**Crystals of three elements: densities of states near the Fermi level**

The densities of states near the Fermi level in this table were calculated for 9 crystals of three elements with PBE. The calculations were run in VASP 6.6.1. Structural relaxation had been done earlier, with PBEsol. The mean atomic mass is taken from the formula of each crystal, not from the calculations.

| crystal | structure | mean atomic mass (u) | DOS within 0.2 eV of the Fermi level (states/eV per atom) |
|---|---|---|---|
| HfVO4 | I-4m2 | 49 | 0.565 |
| KGa2In2 | I4/mmm | 82 | 0.269 |
| Pd2SiGe | Pmc2_1 | 78 | 0.245 |
| TiCu2Au | P4/mmm | 93 | 0.768 |
| Pt6Si2Ge | P-6 | 144 | 0.204 |
| Hf5P4C | R-3m | 103 | 0.346 |
| TiTa2C3 | P-3m1 | 74 | 0.316 |
| In2Ni3Pd | P-6m2 | 85 | 0.848 |
| TiSi2C3 | P3m1 | 23 | 0.341 |

For the crystals listed, the mean atomic mass and the density of states near the Fermi level appear to be unrelated in any clear way. For the 3 crystals in the table that contain silicon, the mean density of states near the Fermi level comes to 0.263 states/eV per atom. The remaining crystals have a mean of 0.519 states/eV per atom. Among these crystals, In2Ni3Pd has the highest density of states near the Fermi level, at 0.848 states/eV per atom, and Pt6Si2Ge the lowest, at 0.204 states/eV per atom.